## The mean nearest-neighbour distances of crystals of space group I4/mcm

The following table presents calculated values of the mean nearest-neighbour distances for 18 crystals of space group I4/mcm. The calculations were performed in VASP with r2SCAN. Whereas the other quantities were calculated, the mean atomic mass is fixed by the chemical formula.

```
crystal,mean atomic mass (u),mean nearest-neighbour distance (Å)
GaHgSe2,107.1,2.5812
WBi2,200.6,2.9645
ZnPbSe2,107.6,2.6876
KAlTe2,80.3,2.8594
CoSn2,98.8,2.7161
ZnSnO3,46.4,2.0604
Ti2Rh,66.2,2.6252
Cr2B,38.3,2.1598
AlTlSe2,97.3,2.6081
SrHfO3,62.8,2.1785
Hf2Ge,143.2,2.7583
AgGaS2,60.4,2.3981
Mo2B,67.6,2.3778
W2B,126.2,2.3840
BaPbO3,78.5,2.2925
RuSn2,112.8,2.7877
CsHF2,43.0,1.6268
Mn2P,46.9,2.2638
```

The largest mean nearest-neighbour distance in the table belongs to WBi2, at 2.9645 Å, while the smallest is that of CsHF2, at 1.6268 Å. In most cases, a higher mean atomic mass is accompanied by a larger mean nearest-neighbour distance. Compared with KAlTe2, W2B has the higher mean atomic mass (126.2 u against 80.3 u) and nevertheless the smaller mean nearest-neighbour distance (2.3840 Å against 2.8594 Å), contrary to the tendency. In the sequence Cr2B 2.1598 Å, Mo2B 2.3778 Å, W2B 2.3840 Å, where only one element changes down a group, each step brings a rise in the mean nearest-neighbour distance.